Calculated transverse speed of sound, maximum zone-centre phonon frequency without LO shift and elastic constant C44 of crystals that contain indium

The table below gives the transverse speed of sound, maximum zone-centre phonon frequency without LO shift and elastic constant C44 of 16 crystals that contain indium. All values were obtained from r2SCAN calculations carried out in VASP.

| crystal | transverse speed of sound (km/s) | max. phonon at Γ, no LO shift (cm⁻¹) | C44 (GPa) |
|---|---|---|---|
| Sc5InN6 (P4/mmm) | 5.5 | 656.66 | 162 |
| AlInSbP (R3m) | 2.7 | 415.21 | 28 |
| AlInAsP (P3m1) | 3.0 | 413.28 | 31 |
| AlGaIn2As4 (P-4m2) | 2.7 | 360.65 | 47 |
| AlIn2As3 (P3m1) | 2.6 | 357.73 | 29 |
| InC (rock salt) | 2.9 | 349.52 | 59 |
| InN (rock salt) | 3.6 | 288.00 | 133 |
| GaIn2Sb2P (I-4m2) | 2.4 | 287.98 | 38 |
| In4SbAs2P (P-42m) | 2.2 | 286.52 | 35 |
| In4Sb3P (P-43m) | 2.1 | 274.39 | 32 |
| ScInTe2 (R-3m) | 2.0 | 236.03 | 29 |
| InAs (wurtzite) | 2.3 | 212.03 | 23 |
| InCuSe2 (I-42d) | 2.0 | 210.51 | 33 |
| InCuSe2 (P-4m2) | 2.0 | 207.76 | 32 |
| InPd3 (Cu3Au type) | 2.0 | 196.20 | 69 |
| InTlTe2 (I4/mcm) | 1.4 | 186.11 | 13 |

Crystals with a higher maximum zone-centre phonon frequency without LO shift generally have a higher transverse speed of sound as well. AlInSbP and InN depart from this pattern: with 415.21 cm⁻¹ against 288.00 cm⁻¹, AlInSbP has the higher maximum zone-centre phonon frequency without LO shift, yet its transverse speed of sound of 2.7 km/s is lower than the 3.6 km/s found for InN. Another departure from the tendency concerns In4Sb3P and InAs, with maximum zone-centre phonon frequency without LO shift values of 274.39 cm⁻¹ and 212.03 cm⁻¹ and transverse speed of sound values of 2.1 km/s and 2.3 km/s, respectively, so that the higher maximum zone-centre phonon frequency without LO shift is here accompanied by the lower transverse speed of sound. At 656.66 cm⁻¹, the maximum zone-centre phonon frequency without LO shift of Sc5InN6 is the highest in the set. The lowest value, 186.11 cm⁻¹, belongs to InTlTe2.